## Nitrogen-doped crystals that contain oxygen: change in volume per atom, maximum gap near the Fermi level, maximum atomic spin moment and distance to the site's neighbours

Below are 15 nitrogen-doped crystals that contain oxygen. For each, the table gives change in volume per atom, maximum gap near the Fermi level, maximum atomic spin moment and distance to the site's neighbours as calculated with PBE in the unnamed code.

| crystal | crystal structure | defect | change in volume (%) | max. gap near the Fermi level (eV) | max. spin moment of an atom (μB) | mean distance to neighbours (Å) |
|---|---|---|---|---|---|---|
| La2Lu2Y2O9 | P3m1 | N-doped, cell of 45 atoms | 0.184 | 3.35 | 0.469 | 2.2978 |
| Y2O3 | C2/m | N-doped, cell of 30 atoms | 0.379 | 3.00 | 0.654 | 2.5796 |
| LaGd3O6 | Pm | N-doped, cell of 30 atoms | 0.506 | 2.13 | 6.790 | 2.8625 |
| TiO2 | P3_121 | N-doped, cell of 27 atoms | 0.902 | 1.95 | 0.561 | 1.9040 |
| Mg2ZnO3 | P-3m1 | N-doped, cell of 54 atoms | 0.492 | 1.90 | 0.548 | 2.1569 |
| ZnSiO3 | C2/m | N-doped, cell of 30 atoms | 0.364 | 1.57 | 0.570 | 1.8694 |
| ScAlIn2O6 | P-6m2 | N-doped, cell of 30 atoms | 0.544 | 1.37 | 0.607 | 1.9883 |
| ZrTi3O8 | C222 | N-doped, cell of 36 atoms | 0.409 | 1.04 | 0.543 | 2.0770 |
| ZnCr2O4 | I4_1/amd | N-doped, cell of 28 atoms | -0.348 | 0.97 | 2.345 | 1.9448 |
| LiCrO2 | C2/m | N-doped, cell of 32 atoms | -0.054 | 0.95 | 2.293 | 2.0508 |
| BaTiO3 | Cmm2 | N-doped, +2.4% biaxial strain in the (110) plane, cell of 30 atoms | 0.120 | 0.90 | 0.550 | 2.0429 |
| MgZnCd2S2O2 | Amm2 | N-doped, cell of 32 atoms | -2.879 | 0.88 | 0.310 | 1.9791 |
| ZrHfTi2O8 | Pmm2 | N-doped, cell of 24 atoms | 0.967 | 0.69 | 0.584 | 2.1516 |
| GaInO3 | R-3 | N-doped, cell of 40 atoms | 0.531 | 0.63 | 0.560 | 2.1570 |
| MnO2 | P4_2nm | N-doped, cell of 36 atoms | 0.125 | 0.42 | 2.224 | 1.8579 |

In this table, distance to the site's neighbours and maximum atomic spin moment show no clear relation. The maximum atomic spin moment of N-doped LaGd3O6 is 6.790 μB, the largest here. The maximum atomic spin moment of N-doped MgZnCd2S2O2 is 0.310 μB, the smallest here.